# Crystals of space group P2: volume per atom and band gap

What follows are calculated volume per atom and band gap for 7 crystals of space group P2. I did the calculations in the unnamed plane-wave code at the r2SCAN level.

| crystal | volume per atom (Å³) | band gap (eV) |
|---|---|---|
| Cu5Au5Sn2 | 15.8 | 0.0 |
| Si4GeSn3 | 25.5 | 0.0 |
| LuTa2InO8 | 12.3 | 4.2 |
| MgTa2SiO8 | 10.1 | 3.9 |
| Mn2Fe2Ni7Pt5 | 12.8 | 0.0 |
| HfTi2SnO8 | 12.7 | 3.5 |
| TaNbGa2O8 | 10.6 | 3.8 |

- As far as I can see, band gap tends to drop as volume per atom rises in this set.
- I'd point out LuTa2InO8 and MgTa2SiO8 as a counterexample. LuTa2InO8 has a volume per atom of 12.3 Å³ and MgTa2SiO8 one of 10.1 Å³, while their band gaps are 4.2 eV and 3.9 eV, so the band gap of LuTa2InO8 is larger.
- Split by whether they contain oxygen, the crystals give mean volumes per atom of 11.4 Å³ (those 4) and 18.0 Å³ (the rest).
- I find almost equal volumes per atom for Mn2Fe2Ni7Pt5 and HfTi2SnO8, 12.8 Å³ and 12.7 Å³, yet the band gap is 0.0 eV for one and 3.5 eV for the other.